### Computed band gap and density across crystals that contain chlorine

Calculations with rev-vdW-DF2 in VASP gave the band gap and density shown here. The set covers 8 crystals that contain chlorine.

| crystal | structure | band gap (eV) | density (g/cm³) |
|---|---|---|---|
| HCl | I4mm | 5.08 | 1.57 |
| ZrHfCl8 | P2 | 3.51 | 3.41 |
| TiPbCl6 | R3 | 1.99 | 3.58 |
| Sr3As4P2Cl4 | P3m1 | 0.00 | 3.86 |
| Re2Cl5O4 | P1 | 0.55 | 4.24 |
| Ni2PCl | P4mm | 0.00 | 4.69 |
| HfCl3 | R-3 | 0.00 | 5.08 |
| Tl2NCl | Pmn2_1 | 0.58 | 7.92 |

A higher density usually goes with a smaller band gap in this table. Compare Tl2NCl and Sr3As4P2Cl4. Tl2NCl has the higher density, 7.92 g/cm³ against 3.86 g/cm³. Its band gap, 0.58 eV, is still larger than the 0.00 eV of Sr3As4P2Cl4.